**Elastic constant C13 and elastic constant C44 for crystals that contain nitrogen**

The following elastic constant C13 and elastic constant C44 of 9 crystals that contain nitrogen come from calculations I ran in UPET with PET-OMAD-S.

| crystal | structure | C13 (GPa) | C44 (GPa) |
|---|---|---|---|
| Hf3NbN4 | R-3m | 180.17 | 203 |
| HfTaN | P31m | 150.03 | 130 |
| ZrN | NiAs type | 149.52 | 88 |
| HfTiN2 | R3m | 130.99 | 66 |
| Hf4Ti2CN5 | P-3m1 | 110.42 | 114 |
| InBN2 | P3m1 | 110.11 | 63 |
| AlIn5N6 | P3m1 | 93.95 | 46 |
| HfTiN2 | P4/nmm | 92.18 | 107 |
| Sr2BIN2 | R-3m | 25.43 | 4 |

- The elastic constant C44 ranges from 4 GPa for Sr2BIN2 to 203 GPa for Hf3NbN4.
- On the whole, the elastic constant C13 rises with the elastic constant C44, though not for every pair.
- The tendency does not hold for Hf4Ti2CN5 and ZrN. Although Hf4Ti2CN5 has the higher elastic constant C44, 114 GPa compared with 88 GPa, its elastic constant C13 of 110.42 GPa is lower than the 149.52 GPa of ZrN.
- I see the same kind of exception when comparing HfTiN2 (P4/nmm) with HfTiN2 (R3m). The elastic constant C44 of HfTiN2 (P4/nmm) is higher, 107 GPa against 66 GPa, yet the elastic constant C13 of HfTiN2 (P4/nmm) is lower, 92.18 GPa against 130.99 GPa for HfTiN2 (R3m).
- Among the 5 entries that contain hafnium, the elastic constant C44 averages 124 GPa. The remaining crystals average 50 GPa.